Calculated density and mean nearest-neighbour distance for crystals of three elements

Each row is one of 14 crystals of three elements, with its calculated density and mean nearest-neighbour distance. The method was MACE-MPA-0+D3(BJ), and the program was MACE 0.3.16.

```
crystal   structure  density (g/cm³)  mean nearest-neighbour distance (Å)
ZrTiI8           C2            4.980                               2.7197
In6Se5S          Cm            5.202                               2.6283
MgIn2Se4      I-42d            5.237                               2.6183
GeSnSe4     P-42_1m            5.559                               2.5774
MnCdSe2          Cm            5.014                               2.5604
NbAlFe2     Heusler            7.583                               2.5442
Ga4As3P        Pmm2            5.008                               2.4081
AlAgS2        I-42d            3.959                               2.3276
ZnGa2S4        R-3m            3.948                               2.2801
Sc3InN4        Pmmm            5.519                               2.2384
HfSnO4     P2_12_12            8.224                               2.0426
MgGeO3         Cmcm            5.232                               1.9409
TiGeO4      P-42_1m            5.124                               1.9121
B4As3N        P-43m            4.967                               1.8526
```

Across these rows, mean nearest-neighbour distance and density vary without a clear pattern. In mean nearest-neighbour distance, GeSnSe4 and NbAlFe2 are close, at 2.5774 Å and 2.5442 Å. In density they are far apart, at 5.559 g/cm³ and 7.583 g/cm³. Averaged over the 3 crystals that contain sulfur, the density is 4.370 g/cm³. Over all other crystals it is 5.677 g/cm³.